Outward shift of the neighbours and maximum shift of a host atom for a set of point defects in crystals that contain selenium

Below are outward shift of the neighbours and maximum shift of a host atom for 10 point defects in crystals that contain selenium. These are calculated values, obtained with Stillinger-Weber in LAMMPS 22 Jul 2025.

\begin{tabular}{lrrrr}
\hline
crystal & crystal structure & defect & mean outward shift of neighbours (Å) & max. shift of a host atom (Å) \\
\hline
WTeSe & – & Te-on-Se antisite, sheet, cell of 36 atoms & 0.0 & 0.06 \\
Cd2SeS & P3m1 & Se-on-S antisite (site 2 of 2), cell of 32 atoms & 0.1 & 0.06 \\
Cd4Se3S & P-43m & S-on-Se antisite, cell of 32 atoms & -0.1 & 0.06 \\
Hg2SeS & P-4m2 & Se-on-S antisite, cell of 32 atoms & 0.1 & 0.07 \\
Zn3Se2S & P6\_3mc & S-on-Se antisite (site 1 of 2), cell of 36 atoms & -0.1 & 0.08 \\
Zn2SeS & R3m & Se vacancy, cell of 27 atoms & -0.1 & 0.09 \\
Zn4TeSe3 & P-43m & Te-on-Se antisite, cell of 32 atoms & 0.1 & 0.13 \\
Zn6Te3SeS2 & P3m1 & Te vacancy (site 3 of 3), cell of 35 atoms & -0.1 & 0.17 \\
Zn2Cd2TeSe2S & P3m1 & Zn vacancy (next to 3 S and 1 Se), cell of 31 atoms & 0.2 & 0.33 \\
Cd4Te3Se & P3m1 & Cd vacancy (site 4 of 4), cell of 31 atoms & -0.5 & 0.59 \\
\hline
\end{tabular}

No clear link between the outward shift of the neighbours and the maximum shift of a host atom is seen here.